## Crystals of space group P-6m2: elastic constant C12, Debye temperature and shear modulus

The following table holds calculated elastic constant C12, Debye temperature and shear modulus for 9 crystals of space group P-6m2. We run all calculations with PET-OMAD-S in UPET 0.3.1.

<table>
<tr><th>crystal</th><th>C12 (GPa)</th><th>elastic Debye temperature (K)</th><th>shear modulus (GPa)</th></tr>
<tr><td>KIn6Ag4</td><td>43.96</td><td>188.59</td><td>19.59</td></tr>
<tr><td>HfGaHg</td><td>112.05</td><td>220.86</td><td>40.92</td></tr>
<tr><td>In2SbP3</td><td>61.38</td><td>253.24</td><td>25.49</td></tr>
<tr><td>Mg2Cd3Ag3</td><td>52.53</td><td>265.31</td><td>35.62</td></tr>
<tr><td>Li6GaCu</td><td>24.53</td><td>266.97</td><td>9.32</td></tr>
<tr><td>Zr4AlCd</td><td>92.34</td><td>291.14</td><td>38.75</td></tr>
<tr><td>Ta6AlSnC4</td><td>115.73</td><td>369.34</td><td>91.69</td></tr>
<tr><td>TiRuWC</td><td>156.39</td><td>410.25</td><td>93.05</td></tr>
<tr><td>HfNbN2</td><td>167.43</td><td>520.08</td><td>137.94</td></tr>
</table>

The table places HfNbN2 at one end of the elastic constant C12 range, with 167.43 GPa, and Li6GaCu at the other, with 24.53 GPa. The table shows a tendency for elastic constant C12 and shear modulus to rise together. Compare In2SbP3 with Mg2Cd3Ag3: In2SbP3 has the higher elastic constant C12, 61.38 GPa against 52.53 GPa, while its shear modulus of 25.49 GPa is lower than the 35.62 GPa of Mg2Cd3Ag3.